Calculations with PBE in VASP provided the volume per atom and density of 11 crystals of three elements, which are listed in the table below.

```
crystal           volume per atom (Å³)  density (g/cm³)
MgZn2Te3 (P3m1)                  31.12             4.78
Ga2InP3 (P1)                     22.66             4.24
Al3Si2F (P3m1)                   15.70             2.75
LiHf3Si (Pm-3m)                  24.24             7.82
AuRuCl4 (Cmmm)                   25.98             4.69
NbSiN3 (Cm)                      13.88             3.90
SnBr4Cl (P4/mmm)                 42.51             3.08
NdBi2S3 (Cmmm)                   26.63             6.84
Na2Al2O (P-3m1)                  16.56             2.33
KRuP4 (P4/mmm)                   23.18             3.15
LuSiN2 (P-3m1)                   10.32             9.29
```

The highest density in the table belongs to LuSiN2 (9.29 g/cm³), the lowest to Na2Al2O (2.33 g/cm³). Within this set, the volume per atom does not follow the density in any clear way. The mean atomic mass in u, divided by the volume per atom in Å³ and multiplied by 1.6605, gives the density in g/cm³.

PBE usually gives volumes slightly larger than measured, and so densities slightly too low.